## Calculated minimum direct gap, effective hole mass and effective electron mass of crystals of space group Immm

Calculations with PBEsol in Quantum ESPRESSO provided the minimum direct gap, effective hole mass and effective electron mass for the 17 crystals of space group Immm in the following table. No calculation is needed for the mean atomic mass, which is determined by the formula.

```
crystal,minimum direct gap (eV),hole mass (mₑ),mean atomic mass (u),electron mass (mₑ)
NaO,2.144,2.76,19.5,0.75
Ca2BeF6,6.022,4.36,22.6,0.60
TiSi2GeO8,1.619,1.48,25.4,0.97
Si3SnO8,3.569,1.33,27.6,0.35
Ti3GeO8,1.394,2.01,28.7,0.85
HfTiSi2O8,1.417,1.79,34.2,0.80
AlGa2N3,1.381,0.59,34.7,0.29
ZrHfSi2O8,1.607,1.67,37.8,0.56
Li2AgCl3,3.502,1.34,38.0,0.42
HfSi2SnO8,2.535,1.53,40.1,0.35
SiSn3O8,1.407,1.39,42.7,0.22
K5Br2Cl3,4.578,1.83,46.2,0.41
GeSn3O8,0.939,1.39,46.4,0.18
ScIn2N3,1.368,0.42,52.8,0.14
Sc2TeS2,1.075,0.25,56.3,0.49
GaIn2N3,0.399,0.64,56.9,0.09
Hf3GeO8,2.219,1.85,61.3,0.54
```

- The effective hole mass ranges from 0.25 mₑ for Sc2TeS2 to 4.36 mₑ for Ca2BeF6.
- Where the effective electron mass is larger, the effective hole mass is in most cases larger too.
- This does not hold for Sc2TeS2 and GeSn3O8. The effective electron mass of Sc2TeS2 is larger (0.49 mₑ against 0.18 mₑ), while its effective hole mass is smaller (0.25 mₑ against 1.39 mₑ).
- Split by whether they contain nitrogen, the crystals give mean values of effective hole mass of 0.55 mₑ for the 3 that do and 1.78 mₑ for those that do not.